This table gives calculated formation energies of 10 crystals of space group P6_3/mmc that contain phosphorus. The calculations were done with PBE in CP2K 2026.2. Unlike the other values, the mean atomic mass comes directly from the formula.

| crystal | mean atomic mass (u) | formation energy (eV/atom) |
|---|---|---|
| Sr3BPO3 | 44.1 | -2.319 |
| V2GaP | 50.6 | -0.414 |
| SrCuP | 60.7 | -0.832 |
| YP | 59.9 | -1.468 |
| Li2AuP | 60.5 | -0.602 |
| Ba3BiP | 130.4 | -0.910 |
| Ca3BPO3 | 26.3 | -2.360 |
| MoP | 63.5 | -0.067 |
| VCoP2 | 43.0 | -0.650 |
| Na3P | 25.0 | -0.338 |

Formation energy and mean atomic mass do not appear to be linked in any clear way here. The formation energy ranges from -2.360 eV/atom for Ca3BPO3 to -0.067 eV/atom for MoP.